For 9 crystals that contain aluminium, the table gives the Fermi velocity and density as calculated with r2SCAN in VASP 6.6.1. The mean atomic mass is not a calculated result but follows from the formula.

| crystal | mean atomic mass (u) | mean Fermi velocity (×10⁵ m/s) | density (g/cm³) |
|---|---|---|---|
| Al2Ni (antifluorite) | 38 | 9.3 | 4.2 |
| AlCuMo2 (P4/mmm) | 71 | 6.1 | 8.1 |
| TiAl3 (Pmm2) | 32 | 4.8 | 3.4 |
| TiTaAl2 (Pmmm) | 71 | 4.6 | 7.2 |
| TiAl2W (I4/mmm) | 71 | 4.6 | 7.7 |
| Al2CuIr (P4mm) | 77 | 4.4 | 9.4 |
| AlPt3 (Cu3Au type) | 153 | 4.0 | 17.3 |
| AlCo3 (Cu3Au type) | 51 | 3.2 | 7.3 |
| AlOs3 (Fm-3m) | 149 | 2.7 | 17.6 |

Al2Ni tops the table in Fermi velocity with 9.3 ×10⁵ m/s, while AlOs3 is at the bottom with 2.7 ×10⁵ m/s. Crystals with a higher density mostly have a lower Fermi velocity. Not all crystals follow this. AlCuMo2 has a higher density than TiTaAl2 (8.1 g/cm³ against 7.2 g/cm³) but a higher Fermi velocity (6.1 ×10⁵ m/s against 4.6 ×10⁵ m/s).